I ran PBE calculations in VASP for 14 crystals that contain lithium, and the table below gives the maximum zone-centre phonon frequency without LO shift, minimum direct gap and formation energy that came out of them.

```
crystal             max. phonon at Γ, no LO shift (cm⁻¹)  minimum direct gap (eV)  formation energy (eV/atom)
LiO (P6_3/mmc)                                       799                    2.048                       -1.44
LiAu2SbI6 (P4/m)                                     329                    0.233                       -0.11
RbLiSO4 (P6_3)                                      1118                    5.388                       -1.92
NaLiBrCl (R3m)                                       289                    4.489                       -1.71
LiAgCl2 (Pmn2_1)                                     327                    2.390                       -1.17
LiCl (NiAs type)                                     439                    6.253                       -1.74
Li2TaNbO6 (P4mm)                                     925                    2.659                       -2.61
KLiTaNbO6 (C2)                                       749                    3.803                       -2.59
LiMg6InO8 (P4/mmm)                                   643                    2.651                       -2.43
Li2ClF (P4/mmm)                                      476                    6.619                       -2.24
LiLaSO (P4/nmm)                                      499                    3.174                       -2.49
BaLiBi (P-62m)                                       234                    0.481                       -0.80
Li3Bi (P6_3/mmc)                                     397                    0.841                       -0.54
NaLi2F3 (I4/mmm)                                     464                    7.329                       -2.82
```

The formation energy ranges from -2.82 eV/atom for NaLi2F3 up to -0.11 eV/atom for LiAu2SbI6. The formation energy tends to move opposite to the minimum direct gap, in the sense that crystals whose minimum direct gap is larger mostly have a lower formation energy. LiCl and Li2TaNbO6 go against the trend. With a minimum direct gap of 6.253 eV, LiCl lies above Li2TaNbO6 at 2.659 eV, while its formation energy is higher, at -1.74 eV/atom against -2.61 eV/atom. If you separate out the 6 crystals that contain oxygen, their mean formation energy is -2.25 eV/atom, against -1.39 eV/atom for the remaining ones.